## Computed formation energy and mean nearest-neighbour distance for a set of crystals that contain gallium

The following table gives the formation energy and mean nearest-neighbour distance of 13 crystals that contain gallium, as calculated in CP2K 2026.2 with PBE+D4. The mean atomic mass in the table is not a result of the calculations. It follows directly from the formula.

| crystal | formation energy (eV/atom) | mean nearest-neighbour distance (Å) | mean atomic mass (u) |
|---|---|---|---|
| AlGaIn3Sb5 (Cm) | -0.07 | 2.7190 | 105.0 |
| AlGa3In2Sb6 (P31m) | -0.07 | 2.6881 | 99.7 |
| Al2GaInSb4 (Pm) | -0.07 | 2.6782 | 90.7 |
| GaIn6Sb2As5 (R3m) | -0.12 | 2.6441 | 98.3 |
| GaInSbAs (Pmm2) | -0.12 | 2.5959 | 95.3 |
| Ga4PN3 (Imm2) | -0.13 | 1.9728 | 44.0 |
| Al2GaSb2As (P3m1) | -0.15 | 2.5611 | 73.7 |
| Ga3SbAs2 (I-4m2) | -0.20 | 2.5056 | 80.1 |
| AlGa2In3As6 (P31m) | -0.21 | 2.5099 | 80.0 |
| GaIn2As2P (I-4m2) | -0.22 | 2.5255 | 80.0 |
| GaInTe2 (P-6m2) | -0.28 | 2.6960 | 109.9 |
| Al2GaAs3 (Imm2) | -0.39 | 2.4579 | 58.1 |
| AlGa3As2P2 (Cm) | -0.41 | 2.3869 | 56.0 |

The mean nearest-neighbour distance ranges from 1.9728 Å for Ga4PN3 to 2.7190 Å for AlGaIn3Sb5. In most cases, a higher mean atomic mass goes together with a larger mean nearest-neighbour distance. One exception: Ga3SbAs2 has a higher mean atomic mass than Al2GaSb2As (80.1 u against 73.7 u), while the mean nearest-neighbour distance of Ga3SbAs2 is smaller (2.5056 Å against 2.5611 Å).